## Effective electron mass and volume per atom for crystals of space group P3m1

The following effective electron mass and volume per atom of 13 crystals of space group P3m1 come from calculations I ran in GPAW 26.7.0 with PBE. The mean atomic mass column comes from the formula alone, not from the calculations. With PBE, calculated volumes usually come out slightly above the measured values, so the densities are slightly low.

| crystal | mean atomic mass (u) | electron mass (mₑ) | volume per atom (Å³) |
|---|---|---|---|
| ZnTe | 96.5 | 0.08 | 29.3 |
| Cs2ZnCdBr3Cl3 | 79.0 | 0.38 | 33.8 |
| Ge3TeSeS | 76.1 | 0.35 | 24.0 |
| CaMg2BiAs | 74.5 | 0.08 | 27.1 |
| Cu2BrCl | 60.6 | 0.17 | 21.9 |
| Zn2SeS | 60.4 | 0.14 | 21.8 |
| AlGa2As2P | 57.9 | 0.06 | 22.9 |
| Zn6SeS5 | 52.6 | 0.16 | 20.7 |
| BaSrCaMgSn2O8 | 46.8 | 0.36 | 15.5 |
| CaGaGeH | 45.9 | 0.21 | 18.1 |
| Mg6TeS5 | 36.1 | 0.26 | 24.7 |
| LiAlS2 | 24.5 | 0.27 | 20.3 |
| AlB3N4 | 14.4 | 0.74 | 7.1 |

The volume per atom ranges from 7.1 Å³ for AlB3N4 to 33.8 Å³ for Cs2ZnCdBr3Cl3. I see a general tendency for volume per atom and mean atomic mass to increase together. The tendency does not hold for Mg6TeS5 and Zn2SeS. Although Mg6TeS5 has the larger volume per atom, 24.7 Å³ compared with 21.8 Å³, its mean atomic mass of 36.1 u is lower than the 60.4 u of Zn2SeS. There is a further exception in my results. For LiAlS2 I obtain a volume per atom of 20.3 Å³ and a mean atomic mass of 24.5 u, whereas for BaSrCaMgSn2O8 the values are 15.5 Å³ and 46.8 u. So LiAlS2 has the larger volume per atom, yet its mean atomic mass is lower than that of BaSrCaMgSn2O8. Among the 3 entries that contain aluminium, the volume per atom averages 16.8 Å³. The remaining crystals average 23.7 Å³.